Crystals of space group Pm-3m that contain oxygen: static permittivity and electronic permittivity

For 10 crystals of space group Pm-3m that contain oxygen, static permittivity and electronic permittivity were calculated with PBE, using VASP. The results are collected below.

| crystal | static relative permittivity | electronic relative permittivity |
|---|---|---|
| Li8SO3 | 10 | 3.31 |
| K8SeO3 | 12 | 3.32 |
| Na8SO3 | 9 | 3.44 |
| Na8S3O | 9 | 3.52 |
| Na3IO | 8 | 3.67 |
| Li8S3O | 12 | 3.79 |
| Li8Se3O | 27 | 4.22 |
| MgZn3O4 | 23 | 4.92 |
| CeHf3O8 | 46 | 5.96 |
| Ce3HfO8 | 43 | 7.39 |

Ce3HfO8 and Li8SO3 mark the two ends of the range in electronic permittivity, with 7.39 and 3.31. In general, the static permittivity increases with the electronic permittivity, though not in every case. Na3IO and Li8SO3 go against this. Na3IO has the higher electronic permittivity (3.67 against 3.31), yet its static permittivity, 8, is lower than that of Li8SO3, 10. Splitting the table by whether the crystals contain sulfur gives a mean electronic permittivity of 3.52 for those 4 and 4.91 for the others.